Calculated Fermi velocity and density of states near the Fermi level of elemental crystals

Calculations with rSCAN in GPAW gave the Fermi velocity and density of states near the Fermi level shown here. The table contains 20 elemental crystals. Atomic positions and cells were relaxed beforehand with PBEsol.

| crystal | structure | mean Fermi velocity (×10⁵ m/s) | DOS within 0.2 eV of the Fermi level (states/eV per atom) |
|---|---|---|---|
| Ga | Cmce | 8.38 | 0.20 |
| Ag | fcc | 14.89 | 0.25 |
| Ag | P6_3/mmc | 14.25 | 0.26 |
| Au | fcc | 14.53 | 0.26 |
| Au | bcc | 14.97 | 0.26 |
| Au | P6_3/mmc | 14.12 | 0.27 |
| Au | hcp | 13.98 | 0.28 |
| Si | I4_1/amd | 13.04 | 0.33 |
| Hf | hcp | 4.65 | 0.65 |
| Co | P6_3/mmc | 4.00 | 0.69 |
| Hf | P6/mmm | 3.64 | 0.70 |
| Ti | P6/mmm | 2.40 | 0.81 |
| Zr | hcp | 3.78 | 0.85 |
| Zr | P6/mmm | 3.56 | 0.86 |
| Ti | hcp | 3.23 | 0.87 |
| Nb | P6/mmm | 4.95 | 0.88 |
| Ta | P6/mmm | 4.91 | 0.97 |
| Ta | bcc | 6.32 | 1.24 |
| Pd | fcc | 2.98 | 2.01 |
| Pd | P6_3/mmc | 2.46 | 2.02 |

The Fermi velocity ranges from 2.40 ×10⁵ m/s for Ti (P6/mmm) to 14.97 ×10⁵ m/s for Au (bcc). The Fermi velocity and the density of states near the Fermi level tend to move in opposite directions. Where the Fermi velocity is higher, the density of states near the Fermi level is mostly lower. Ta (bcc) and Hf (P6/mmm) go against this tendency. Ta (bcc) has the higher Fermi velocity of the two (6.32 ×10⁵ m/s against 3.64 ×10⁵ m/s). Yet its density of states near the Fermi level is higher (1.24 states/eV per atom against 0.70 states/eV per atom). For the 4 crystals that contain gold, the Fermi velocity averages 14.40 ×10⁵ m/s. For all others it averages 6.09 ×10⁵ m/s.